The values of gap between filled and empty levels and change in volume per atom below were calculated, not measured. They cover 12 point defects in crystals that contain oxygen and were obtained with HSE06 in the unnamed plane-wave code.

\begin{tabular}{lrrrr}
\hline
crystal & crystal structure & defect & gap between filled and empty levels (eV) & change in volume (\%) \\
\hline
CaTa4O11 & P6\_322 & Nb-doped, cell of 32 atoms & 4.9 & -0.03 \\
AlAgO2 & Pna2\_1 & Ge-doped, cell of 32 atoms & 0.0 & 1.89 \\
LiLa2FeO6 & R-3 & 16.7\% S & 0.9 & 21.80 \\
Ba3Nb2O8 & R-3m & 3.12\% S & 5.3 & 2.28 \\
LuVO4 & I4\_1/amd & P-doped, cell of 36 atoms & 1.5 & 3.49 \\
BaNiO2 & Cmcm & 6.25\% Al & 0.1 & 0.14 \\
YTaO4 & P2/c & 3.12\% Se & 4.6 & 5.60 \\
BaWO4 & I4\_1/a & P-doped, cell of 24 atoms & 1.4 & 5.71 \\
ZrO2 & P2\_1/c & 12.5\% Ru & 2.1 & -0.95 \\
Ag2O3 & Fdd2 & 12.5\% In & 1.5 & 0.49 \\
La3NbO7 & Pnma & Eu-doped, cell of 44 atoms & 3.3 & -0.61 \\
CaMoO4 & I4\_1/a & Sc-doped, cell of 48 atoms & 0.0 & -2.97 \\
\hline
\end{tabular}

No clear pattern links the gap between filled and empty levels to the change in volume per atom in this set.